The table lists 9 films that contain magnesium with their mean nearest-neighbour distance and surface energy, calculated with PET-OMat-S+D3(BJ) in UPET.

\begin{tabular}{lrrrr}
\hline
crystal & crystal structure & film & mean nearest-neighbour distance (Å) & surface energy (J/m²) \\
\hline
MgZnCd3Te5(11-20) & R3m & 6.8 Å & 2.73 & 0.4 \\
Mg4TeSe3(010) & Cm & 8.6 Å & 2.55 & 0.5 \\
KMgAs(100) & P4/nmm & 4.6 Å & 2.80 & 0.6 \\
LiMgN(101) & P4\_2/mmc & 11.5 Å & 2.08 & 1.2 \\
Mg3Se2S(10-10) & P-3m1 & 6.6 Å & 2.44 & 1.3 \\
MgZn3O4(11-20) & P3m1 & 8.1 Å & 1.94 & 1.3 \\
MgTi2O5(001) & Cmcm & 10.1 Å & 1.85 & 1.4 \\
MgZnO2(010) & Pmc2\_1 & 11.2 Å & 1.94 & 1.5 \\
MgTa2O6(001) & P4\_2/mnm & 4.6 Å & 1.88 & 2.8 \\
\hline
\end{tabular}

Comparing any two crystals, the one with the higher surface energy usually has the smaller mean nearest-neighbour distance. For KMgAs(100) and MgZnCd3Te5(11-20), the surface energy is 0.6 J/m² and 0.4 J/m², and the mean nearest-neighbour distance is 2.80 Å and 2.73 Å. Here the crystal with the higher surface energy has the larger mean nearest-neighbour distance, against the tendency. Of the crystals listed, 4 contain oxygen. Their mean surface energy is 1.8 J/m², compared with 0.8 J/m² for the others. The surface energy ranges from 0.4 J/m² for MgZnCd3Te5(11-20) to 2.8 J/m² for MgTa2O6(001).